Crystals that contain bromine compared by minimum direct gaps

The table lists the minimum direct gaps of 13 crystals that contain bromine, calculated with PBE in FLEUR. Geometries were relaxed with r2SCAN in a preceding step. Mean atomic masses are taken from the formula and were not calculated.

```json
[
  {"crystal": "SrHBr", "structure": "P4/nmm", "mean atomic mass (u)": 56.18, "minimum direct gap (eV)": 3.76},
  {"crystal": "Cs2AgSbBr6", "structure": "Fm-3m", "mean atomic mass (u)": 97.49, "minimum direct gap (eV)": 1.91},
  {"crystal": "CsBr", "structure": "rock salt", "mean atomic mass (u)": 106.41, "minimum direct gap (eV)": 4.34},
  {"crystal": "CaBr2", "structure": "rutile", "mean atomic mass (u)": 66.63, "minimum direct gap (eV)": 4.44},
  {"crystal": "K3BrO", "structure": "Pm-3m", "mean atomic mass (u)": 42.64, "minimum direct gap (eV)": 0.95},
  {"crystal": "AgBr", "structure": "rock salt", "mean atomic mass (u)": 93.89, "minimum direct gap (eV)": 2.53},
  {"crystal": "LaBr3", "structure": "P6_3/m", "mean atomic mass (u)": 94.66, "minimum direct gap (eV)": 3.08},
  {"crystal": "Cs2AgBiBr6", "structure": "Fm-3m", "mean atomic mass (u)": 106.21, "minimum direct gap (eV)": 2.31},
  {"crystal": "SnBr2", "structure": "rutile", "mean atomic mass (u)": 92.84, "minimum direct gap (eV)": 1.80},
  {"crystal": "Ca4IBr7", "structure": "Cm", "mean atomic mass (u)": 70.55, "minimum direct gap (eV)": 3.99},
  {"crystal": "Pb4IBr7", "structure": "Cm", "mean atomic mass (u)": 126.25, "minimum direct gap (eV)": 2.65},
  {"crystal": "CsCaBr3", "structure": "cubic perovskite", "mean atomic mass (u)": 82.54, "minimum direct gap (eV)": 4.72},
  {"crystal": "ScBr3", "structure": "ReO3 type", "mean atomic mass (u)": 71.17, "minimum direct gap (eV)": 2.48}
]
```

The minimum direct gap ranges from 0.95 eV for K3BrO to 4.72 eV for CsCaBr3. Mean atomic mass and minimum direct gap show no clear relation in this table. CsBr (106.41 u) and Cs2AgBiBr6 (106.21 u) nearly match in mean atomic mass. In minimum direct gap they differ clearly, 4.34 eV against 2.31 eV.